The following table gives calculated volumes per atom for 7 crystals of space group R-3m. The calculations used PBE and were carried out in ABINIT 10.8.3. Do not count the mean atomic mass among the computed results. It is fixed by the formula.

```
crystal  volume per atom (Å³)  mean atomic mass (u)
YCuO2                   15.62                 46.11
GeSnSe2                 25.18                 87.32
MgZnO2                   9.86                 30.42
Zr2TiB6                  9.77                 32.80
Sb                      31.83                121.76
PbSnS2                  26.06                 97.51
LiBiO2                  13.84                 61.98
```

The volume per atom spans a range from 9.77 Å³ for Zr2TiB6 up to 31.83 Å³ for Sb. Sorting by volume per atom and by mean atomic mass gives broadly similar orders, since crystals with a larger volume per atom tend to have a higher mean atomic mass. When YCuO2 and LiBiO2 are compared, the tendency is reversed: YCuO2 has the larger volume per atom, 15.62 Å³ against 13.84 Å³, yet its mean atomic mass is lower, 46.11 u against 61.98 u.